**Crystals of space group P4_2nm that contain fluorine: maximum atomic spin moment, lattice parameter a and band gap on the k-point mesh**

The values below are calculated, not measured. They give the maximum atomic spin moment, lattice parameter a and band gap on the k-point mesh of 13 crystals of space group P4_2nm that contain fluorine, from PBE+U runs in VASP. Zero stands for any gap under 0.1 eV. Note one point about the mean atomic mass. It is taken from the formula, not calculated. A calculated result does not mean the crystal can be made. Some of the crystals here are known only on paper.

```
crystal	max. spin moment of an atom (μB)	mean atomic mass (u)	a (Å)	gap on the k-point mesh (eV)
LiNi2F6	2.34	26.5	4.64	1.79
LiVNiF6	1.89	25.6	4.70	2.60
LiScCoF6	2.80	25.0	4.80	3.60
LiMnCrF6	4.68	25.3	4.80	3.04
NaVNiF6	1.88	27.4	4.86	2.59
NaFeCoF6	4.42	28.0	4.88	2.60
MgCrHgF6	3.76	43.4	4.93	0.15
NaVMnF6	4.68	27.0	4.96	2.53
CoAgRhF6	2.79	42.6	5.01	1.13
VNiAuF6	1.93	46.7	5.03	1.17
FeCoAgF6	4.39	37.4	5.04	1.70
NaMnAgF6	3.15	33.3	5.10	0.94
VAgF6	0.00	34.1	5.33	1.33
```

The lattice parameter a and the mean atomic mass tend to rise together. A larger lattice parameter a usually comes with a higher mean atomic mass. MgCrHgF6 and NaMnAgF6 are a counterexample. With 5.10 Å against 4.93 Å, NaMnAgF6 has the larger lattice parameter a. But its mean atomic mass is lower: 33.3 u, against 43.4 u for MgCrHgF6. The lattice parameter a is largest for VAgF6 (5.33 Å) and smallest for LiNi2F6 (4.64 Å). The lattice parameter a averages 4.73 Å over the 4 crystals that contain lithium. Over the other crystals it averages 5.02 Å.